Listed here are 13 crystals that contain vanadium together with their mean nearest-neighbour distance and net spin moment per atom, each calculated with PBEsol in Quantum ESPRESSO.

<table>
<tr><th>crystal</th><th>structure</th><th>mean nearest-neighbour distance (Å)</th><th>net moment per atom (μB)</th></tr>
<tr><td>LiTiV2O6</td><td>Cm</td><td>1.928</td><td>0.300</td></tr>
<tr><td>V2TeSe</td><td>P-6m2</td><td>2.607</td><td>1.009</td></tr>
<tr><td>V2MnNiO7</td><td>C2</td><td>1.774</td><td>0.624</td></tr>
<tr><td>HfTi2VO8</td><td>P-1</td><td>1.939</td><td>0.083</td></tr>
<tr><td>LiVCuO4</td><td>Imma</td><td>1.806</td><td>0.143</td></tr>
<tr><td>V4Mn4N</td><td>Imm2</td><td>2.026</td><td>0.231</td></tr>
<tr><td>TiV2AgO6</td><td>Cm</td><td>1.933</td><td>0.300</td></tr>
<tr><td>NbVO4</td><td>I4_1md</td><td>1.950</td><td>0.333</td></tr>
<tr><td>Rb2KVF6</td><td>Fm-3m</td><td>2.227</td><td>0.200</td></tr>
<tr><td>VSe</td><td>wurtzite</td><td>2.456</td><td>1.500</td></tr>
<tr><td>Nb5VPt2</td><td>P-4m2</td><td>2.597</td><td>0.052</td></tr>
<tr><td>V2SeO2</td><td>I4_1md</td><td>1.976</td><td>0.475</td></tr>
<tr><td>V4Co4N</td><td>Imm2</td><td>2.006</td><td>0.139</td></tr>
</table>

Of the crystals in the table, V2TeSe has the largest mean nearest-neighbour distance (2.607 Å) and V2MnNiO7 the smallest (1.774 Å). The mean nearest-neighbour distance and the net spin moment per atom do not appear to be related in any clear way here.